### Calculated values of mean nearest-neighbour distance and density across crystals of space group P3m1 that contain sulfur

Using PBE+D3(BJ) as implemented in VASP, we computed the mean nearest-neighbour distance and density of 10 crystals of space group P3m1 that contain sulfur. The table below summarizes these values. Unlike the other columns, the mean atomic mass comes from the formula rather than from the calculations.

| crystal | mean atomic mass (u) | mean nearest-neighbour distance (Å) | density (g/cm³) |
|---|---|---|---|
| Ga2In2SeS3 | 68.0 | 2.48 | 4.607 |
| NbSn3SeS7 | 62.7 | 2.59 | 4.901 |
| Sn3TeSeS4 | 76.8 | 2.65 | 5.238 |
| Nb2Sn2Se5S3 | 76.2 | 2.61 | 5.842 |
| TaNbSeS3 | 74.8 | 2.49 | 6.391 |
| TiWTeS3 | 75.9 | 2.47 | 6.551 |
| ZrWSe2S2 | 82.9 | 2.53 | 6.675 |
| ZrAg2WS4 | 77.4 | 2.46 | 7.074 |
| Hf2Se3S | 104.3 | 2.62 | 7.367 |
| Hf2Pt2Se7S | 111.0 | 2.57 | 8.313 |

The data give no clear sign that the mean atomic mass depends on the mean nearest-neighbour distance in this set. The mean nearest-neighbour distance ranges from 2.46 Å for ZrAg2WS4 up to 2.65 Å for Sn3TeSeS4.

Calculations of this kind do not show whether all of these crystals can be made, and some of them exist only on paper.